This table holds calculated formation energies of 11 crystals that contain cadmium. Method: PBEsol, program: SIESTA 5.4.2. The atomic mass column is taken from the chemical formula alone.

```
crystal     structure  mean atomic mass (u)  formation energy (eV/atom)
Mg2CdCoO4          Pm                  35.5                      -1.727
Mg2ZnCdO4      P4/mmm                  36.3                      -2.016
CdNi2O4        spinel                  42.0                      -1.019
CdCoO2           R-3m                  50.8                      -0.841
Hf2Cd3SnO9       P3m1                  63.8                      -1.999
Cd2GeSnP4        Aem2                  67.5                      -0.030
CaCd        CsCl type                  76.2                      -0.381
Cd5TeS4         I-4m2                  81.8                      -0.560
Cd4Se3S          P3m1                  89.8                      -0.571
Li6Tl5Cd         P3m1                  98.0                      -0.221
CdHgTeS          Pmm2                 118.2                      -0.325
```

A higher formation energy is mostly found in crystals whose mean atomic mass is higher. The trend fails for Cd4Se3S against Cd2GeSnP4. Mean atomic mass: 89.8 u and 67.5 u. Formation energy: -0.571 eV/atom and -0.030 eV/atom. So Cd4Se3S has the higher mean atomic mass, yet its formation energy is lower.

Mean formation energy: -1.520 eV/atom for the 5 crystals that contain oxygen, -0.348 eV/atom for the rest. Cd2GeSnP4 has the highest formation energy in the table, -0.030 eV/atom, and Mg2ZnCdO4 the lowest, -2.016 eV/atom.